Here we collect 9 point defects in crystals that contain nitrogen and list their change in volume per atom and distance to the site's neighbours. All values were calculated with PBEsol, using VASP 6.6.1.

| crystal | crystal structure | defect | change in volume (%) | mean distance to neighbours (Å) |
|---|---|---|---|---|
| Al5GaN6 | P3m1 | 20% Si | −0.04 | 1.853 |
| HfTaN2 | P-6m2 | P-doped, cell of 36 atoms | 2.88 | 2.367 |
| TiN | rock salt | Ce-doped, cell of 32 atoms | 4.47 | 2.255 |
| AlGaPN | P3m1 | 11.1% Pb | 2.99 | 2.565 |
| Sc5AlN6 | C2/m | Ti-doped, cell of 24 atoms | −2.01 | 2.133 |
| Al2Ga2InN5 | Cm | 20% C | 2.80 | 2.019 |
| AlIn5N6 | P-4m2 | 16.7% C | 2.05 | 2.131 |
| Ge3N4 | P6_3/m | 6.25% S | 5.64 | 2.252 |
| Al6GaN7 | R3m | 16.7% Si | −1.26 | 1.838 |

On the whole, change in volume per atom and distance to the site's neighbours move in the same direction here. Crystals with a larger change in volume per atom mostly show a larger distance to the site's neighbours. Al5GaN6 with 20% Si and Ti-doped Sc5AlN6 run against this: Al5GaN6 with 20% Si has the larger change in volume per atom (−0.04 % against −2.01 %), yet its distance to the site's neighbours is smaller (1.853 Å against 2.133 Å). Here is a further case. Compare Ge3N4 with 6.25% S, whose change in volume per atom is 5.64 %, with P-doped HfTaN2, whose change in volume per atom is 2.88 %. Although Ge3N4 with 6.25% S has the larger change in volume per atom, its distance to the site's neighbours of 2.252 Å is smaller than the 2.367 Å found for P-doped HfTaN2. Among the crystals that contain aluminium, of which there are 6, the distance to the site's neighbours averages 2.090 Å. The rest of the table averages 2.291 Å. If we sort the table by distance to the site's neighbours, AlGaPN with 11.1% Pb comes out on top with 2.565 Å and Al6GaN7 with 16.7% Si at the bottom with 1.838 Å.